# Calculated ionisation energy, electron affinity, surface energy and mean nearest-neighbour distance for films with (100) faces

This table covers 14 films with (100) faces. It shows ionisation energy, electron affinity, surface energy and mean nearest-neighbour distance. These were computed with r2SCAN, using VASP.

| crystal | crystal structure | film | ionisation energy (eV) | electron affinity (eV) | surface energy (J/m²) | mean nearest-neighbour distance (Å) |
|---|---|---|---|---|---|---|
| HfSiO4(100) | P-42_1m | 4.5 Å | 8.512 | 2.9 | 0.39 | 1.682 |
| TiO2(100) | rutile | 6.9 Å | 8.133 | 5.6 | 1.07 | 1.875 |
| HfO2(100) | rutile | 12.0 Å | 8.021 | 3.4 | 1.54 | 2.016 |
| SnSiO4(100) | P-42_1m | 9.1 Å | 7.713 | 5.0 | 1.10 | 1.751 |
| CdHgS2(100) | Pca2_1 | 7.2 Å | 6.045 | 4.4 | 0.28 | 2.460 |
| Cd3Se2S(100) | I-4m2 | 6.5 Å | 5.910 | 4.0 | 0.42 | 2.558 |
| NaNO2(100) | Imm2 | 5.3 Å | 5.571 | 3.0 | 0.27 | 1.543 |
| Mg2SeS(100) | Pmmn | 7.5 Å | 5.413 | 3.3 | 0.85 | 2.466 |
| ZrSeO(100) | P4/nmm | 5.5 Å | 5.097 | 3.9 | 1.05 | 2.321 |
| GaIn2Sb3(100) | Imm2 | 6.8 Å | 4.797 | 4.4 | 0.49 | 2.723 |
| Pb2SeS(100) | Pmn2_1 | 6.4 Å | 4.702 | 3.8 | 0.48 | 2.699 |
| CaLaAlO4(100) | I4mm | 5.6 Å | 4.015 | 1.6 | 1.57 | 2.012 |
| RbO(100) | Immm | 4.2 Å | 1.976 | 0.5 | 0.40 | 2.090 |
| Sr4CoCuN4(100) | C2/m | 18.6 Å | 1.893 | 1.7 | 0.71 | 2.092 |

The surface energy ranges from 0.27 J/m² for NaNO2(100) to 1.57 J/m² for CaLaAlO4(100). In this table, electron affinity and surface energy show no clear relation.